### Results for carbon-doped crystals: distance to the site's neighbours, change in volume per atom and substitution energy

I ran SevenNet-0 calculations in SevenNet for 10 carbon-doped crystals, and the table gives their distance to the site's neighbours, change in volume per atom and substitution energy.

| crystal | crystal structure | defect | mean distance to neighbours (Å) | change in volume (%) | substitution energy (eV) |
|---|---|---|---|---|---|
| Al4SbAsP2 | P-42m | C-doped, cell of 32 atoms | 2.009 | -2.9 | 1.99 |
| Sc3InN4 | Cmmm | C-doped, cell of 32 atoms | 2.289 | 0.7 | 2.62 |
| ZrB2 | P6/mmm | C-doped, cell of 24 atoms | 1.771 | -1.1 | 1.63 |
| Ti2BrN | P-6m2 | C-doped, −1% biaxial strain in the (0001) plane, cell of 36 atoms | 2.227 | 0.1 | 1.65 |
| Sc2InN3 | I4/mmm | C-doped, cell of 30 atoms | 2.296 | 1.1 | 2.29 |
| Zr3HfN4 | Pmmm | C-doped, cell of 32 atoms | 2.286 | 0.5 | 1.21 |
| BN | wurtzite | C-doped, cell of 36 atoms | 1.540 | 0.1 | 3.67 |
| ScInN2 | P2/m | C-doped, cell of 24 atoms | 2.313 | 0.7 | 2.07 |
| NbN | NiAs type | C-doped, cell of 36 atoms | 2.184 | 0.3 | 0.94 |
| Si | C2/m | C-doped, cell of 32 atoms | 1.998 | -3.7 | 1.31 |

Crystals with a larger distance to the site's neighbours mostly have a larger change in volume per atom as well. Against this trend, C-doped Al4SbAsP2 has a change in volume per atom of -2.9 %, which is smaller than the 0.1 % of C-doped BN, although its distance to the site's neighbours of 2.009 Å is larger than the 1.540 Å of C-doped BN. I treat the defects as neutral and give their energies for atoms exchanged with the pure elements.